### Calculated minimum direct gaps of crystals that contain lead

Using FLEUR MaX-R8.1 at the PBEsol level, we have calculated the minimum direct gaps of 8 crystals that contain lead. The results are collected in the table below. The geometries used here were obtained from earlier relaxations with rev-vdW-DF2. The mean atomic mass requires no calculation, as it is fixed by the chemical formula.

| crystal | structure | minimum direct gap (eV) | mean atomic mass (u) |
|---|---|---|---|
| PbIBr | P3m1 | 2.28 | 138.0 |
| PbO | P4/nmm | 2.14 | 111.6 |
| SnPbO2 | P4mm | 1.79 | 89.5 |
| PbIF | P4/nmm | 1.73 | 117.7 |
| SnPbO2 | P4/nmm | 1.62 | 89.5 |
| GePbI2Br2 | R-3m | 1.35 | 115.6 |
| GePbI2Cl2 | R-3m | 1.31 | 100.8 |
| Pb4Se3S | Pmm2 | 0.24 | 137.2 |

The data provide no clear evidence of a correlation between the mean atomic mass and the minimum direct gap. PbIBr and Pb4Se3S have nearly the same mean atomic mass (138.0 u and 137.2 u) but clearly different values of the minimum direct gap (2.28 eV and 0.24 eV). Values of the minimum direct gap range from 0.24 eV for Pb4Se3S to 2.28 eV for PbIBr.